# On the mean nearest-neighbour distance and minimum direct gap of crystals of three elements

For 10 crystals of three elements I calculated the mean nearest-neighbour distance and minimum direct gap with PBEsol, using GPAW 26.7.0, and the following table sets out the results. The mean atomic mass is taken from the formula, so it is not a calculated result like the rest of the table.

```
crystal    structure  mean nearest-neighbour distance (Å)  mean atomic mass (u)  minimum direct gap (eV)
TiGeO3          P4mm                               1.9050                 33.70                    2.586
NbO2F         P4/mmm                               1.9473                 35.98                    1.945
Al5InN6         C2/m                               2.0073                 27.81                    3.314
BaP2C           R-3m                               2.0461                 52.82                    0.639
CaZnO2      I4_1/amd                               2.0741                 34.36                    3.068
InAgO2      P6_3/mmc                               2.0910                 63.67                    1.023
Ta2Pt3Se8       Pbam                               2.4741                121.45                    0.529
CdSnS2          P3m1                               2.5884                 73.81                    1.194
KLiGe2          Imm2                               2.6581                 47.82                    0.871
Tl3Br2Cl       P-6m2                               3.2182                134.73                    1.645
```

- The minimum direct gap ranges from 0.529 eV for Ta2Pt3Se8 up to 3.314 eV for Al5InN6.
- Where the minimum direct gap is larger, the mean atomic mass is mostly lower.
- Not every pair fits. For Tl3Br2Cl and BaP2C the minimum direct gap is 1.645 eV and 0.639 eV, the mean atomic mass 134.73 u and 52.82 u, so Tl3Br2Cl has the higher mean atomic mass in spite of its larger minimum direct gap.